Calculated values of maximum shift of a host atom, density of states near the Fermi level, defect formation energy and outward shift of the neighbours follow for 11 germanium vacancies in crystals that contain tin. Method: PBE. Program: unnamed code.

| crystal | crystal structure | defect | max. shift of a host atom (Å) | DOS within 0.4 eV of the Fermi level (states/eV per atom) | defect formation energy (eV) | mean outward shift of neighbours (Å) |
|---|---|---|---|---|---|---|
| La4InGe4Sn | P4/m | Ge vacancy, cell of 29 atoms | 0.1 | 0.5 | 1.40 | −0.025 |
| SiGe5Sn6 | Cm | Ge vacancy (site 4 of 5), cell of 23 atoms | 0.6 | 0.3 | 2.19 | −0.155 |
| Si2Ge5Sn | P3m1 | Ge vacancy (site 4 of 5), cell of 31 atoms | 0.4 | 0.2 | 2.06 | −0.296 |
| SiGe4Sn3 | P3m1 | Ge vacancy (site 3 of 4), cell of 31 atoms | 0.6 | 0.2 | 1.39 | −0.308 |
| Si4GeSn3 | P2 | Ge vacancy, cell of 31 atoms | 0.7 | 0.2 | 1.57 | −0.322 |
| GeSn | P2_1/m | Ge vacancy (next to 1 Ge and 3 Sn), cell of 23 atoms | 0.4 | 0.3 | 1.72 | −0.366 |
| Ge5Sn3 | Amm2 | Ge vacancy (site 3 of 4), cell of 31 atoms | 0.5 | 0.3 | 1.54 | −0.378 |
| GeSn3 | P-4m2 | Ge vacancy, −1.6% biaxial strain in the (001) plane, cell of 31 atoms | 0.5 | 0.3 | 1.29 | −0.508 |
| Si5Ge3SnC3 | Cm | Ge vacancy (site 2 of 3), cell of 23 atoms | 1.9 | 0.2 | 0.19 | −0.534 |
| Si2GeSnC2 | P3m1 | Ge vacancy (site 2 of 2), cell of 47 atoms | 1.9 | 0.1 | −1.07 | −0.557 |
| Ge7Sn | Amm2 | Ge vacancy (site 3 of 5), cell of 31 atoms | 2.2 | 0.2 | 1.29 | −0.600 |

The Ge vacancy in SiGe5Sn6 has the highest defect formation energy in the table, at 2.19 eV, and the Ge vacancy in Si2GeSnC2 the lowest, at −1.07 eV. The tendency is for the defect formation energy to be higher in crystals whose outward shift of the neighbours is larger. Not every pair follows the tendency. The Ge vacancy in La4InGe4Sn has a larger outward shift of the neighbours than the Ge vacancy in GeSn (−0.025 Å and −0.366 Å), but its defect formation energy is lower (1.40 eV and 1.72 eV). Each defect is neutral, and its energy assumes that atoms come from or go to the pure elements.